### Computed maximum gap near the Fermi level and distance to the site's neighbours for sodium-doped crystals

We collect here the maximum gap near the Fermi level and distance to the site's neighbours of 6 sodium-doped crystals. r2SCAN calculations in the unnamed plane-wave code provide every value.

```
crystal     crystal structure                      defect  max. gap near the Fermi level (eV)  mean distance to neighbours (Å)
SnPb2TeSe2               Immm  Na-doped, cell of 30 atoms                               0.312                           3.1106
CaMgZn4As4               P2/m  Na-doped, cell of 40 atoms                               0.620                           2.9755
CdS               zinc blende  Na-doped, cell of 32 atoms                               1.689                           2.6625
CdSbS2Br                 C2/m  Na-doped, cell of 30 atoms                               1.889                           2.8464
ZnS                  wurtzite  Na-doped, cell of 36 atoms                               2.733                           2.5736
MgSiN2                 Pna2_1  Na-doped, cell of 32 atoms                               4.048                           2.2936
```

On the whole, the maximum gap near the Fermi level falls as the distance to the site's neighbours rises: where the distance to the site's neighbours is larger, the maximum gap near the Fermi level is mostly smaller. Na-doped CdSbS2Br and Na-doped CdS run against this trend: Na-doped CdSbS2Br has the larger distance to the site's neighbours (2.8464 Å against 2.6625 Å), yet its maximum gap near the Fermi level is larger, 1.889 eV against 1.689 eV. Na-doped MgSiN2 has the largest maximum gap near the Fermi level in the table, 4.048 eV, and Na-doped SnPb2TeSe2 the smallest, 0.312 eV.